Calculated lattice parameter c and band gap across crystals of space group R-3c that contain oxygen

The table lists the lattice parameter c and band gap of 10 crystals of space group R-3c that contain oxygen, which we calculate with WC in SIESTA. The column for mean atomic mass follows directly from each formula and involves no calculation of the crystal.

| crystal | mean atomic mass (u) | c (Å) | band gap (eV) |
|---|---|---|---|
| CuBiO3 | 64.1 | 14.6891 | 0.000 |
| ScBiO3 | 60.4 | 13.6432 | 1.947 |
| SrSnO3 | 50.9 | 13.9183 | 1.591 |
| LaTiO3 | 47.0 | 13.4286 | 0.000 |
| ScInO3 | 41.6 | 13.9364 | 1.798 |
| NbCuO3 | 40.9 | 14.1246 | 0.356 |
| YAlO3 | 32.8 | 12.6216 | 5.045 |
| LiNbO3 | 29.6 | 13.6022 | 2.408 |
| ScAlO3 | 24.0 | 12.4634 | 3.975 |
| CaCO3 | 20.0 | 16.9437 | 4.976 |

Where the mean atomic mass is higher, the band gap is usually smaller. An exception is ScBiO3, whose mean atomic mass of 60.4 u is higher than that of NbCuO3 (40.9 u), while its band gap, 1.947 eV, is larger than that of NbCuO3, 0.356 eV.